Below are electron affinity and ionisation energy for 8 films with (11-20) faces. The values come from PBE+D3(BJ) calculations run in VASP. Structures come from an earlier relaxation with LDA.

| crystal | crystal structure | film | electron affinity (eV) | ionisation energy (eV) |
|---|---|---|---|---|
| InBP2(11-20) | R3m | 7.2 Å | 4.408 | 4.98 |
| Ge3C(11-20) | P3m1 | 7.1 Å | 4.299 | 4.35 |
| GaAuTe2(11-20) | P3m1 | 8.8 Å | 4.172 | 5.00 |
| GaBSbAs(11-20) | R3m | 3.8 Å | 4.029 | 5.11 |
| GaAlP2(11-20) | P3m1 | 9.6 Å | 3.912 | 5.60 |
| In2SbAs(11-20) | R3m | 8.8 Å | 3.862 | 4.68 |
| Al4C3(11-20) | R-3m | 8.3 Å | 3.764 | 4.73 |
| TlBiTeSe(11-20) | R3m | 8.7 Å | 3.690 | 4.49 |

In this table, electron affinity and ionisation energy show no clear relation.